The following table collects distance to the site's neighbours, density of states near the Fermi level and change in volume per atom for 9 point defects in crystals that contain silicon. These are calculated values, obtained with PBEsol using VASP 6.6.1.

\begin{tabular}{lrrrrr}
\hline
crystal & crystal structure & defect & mean distance to neighbours (Å) & DOS within 0.4 eV of the Fermi level (states/eV per atom) & change in volume (\%) \\
\hline
AlIr2Si2 & P-3m1 & 8.33\% Cu & 2.597 & 0.18 & 0.270 \\
Ti3NbSi4 & Pmmm & 16.7\% Hf, +1\% biaxial strain in the (001) plane & 2.826 & 0.58 & 1.060 \\
Si3C & P-4m2 & 3.33\% P, +1.2\% biaxial strain in the (001) plane & 2.258 & 0.11 & -0.624 \\
Nb2MoSi6 & C222 & 12.5\% Ta & 2.674 & 0.32 & -0.048 \\
Ru2SiGe & P4/mmm & Ga-doped, cell of 32 atoms & 2.604 & 0.20 & -0.090 \\
Si7Ge & R-3m & 14.3\% As, +0.8\% biaxial strain in the (0001) plane & 2.577 & 0.47 & 0.188 \\
Zr2Si & I4/mcm & 25\% Ta & 3.129 & 0.46 & -4.889 \\
TaSiGe & P3\_212 & 16.7\% Al & 2.746 & 0.30 & 0.808 \\
W3MoSi8 & Cmmm & Fe-doped, cell of 36 atoms & 2.572 & 0.15 & -0.799 \\
\hline
\end{tabular}

The density of states near the Fermi level ranges from 0.11 states/eV per atom for Si3C with 3.33% P to 0.58 states/eV per atom for Ti3NbSi4 with 16.7% Hf. Crystals with a higher density of states near the Fermi level tend to have a larger distance to the site's neighbours as well. We should not read too much into this tendency. For Si7Ge with 14.3% As the density of states near the Fermi level is 0.47 states/eV per atom and for TaSiGe with 16.7% Al it is 0.30 states/eV per atom, so Si7Ge with 14.3% As has the higher density of states near the Fermi level. Its distance to the site's neighbours, however, is smaller, at 2.577 Å against 2.746 Å.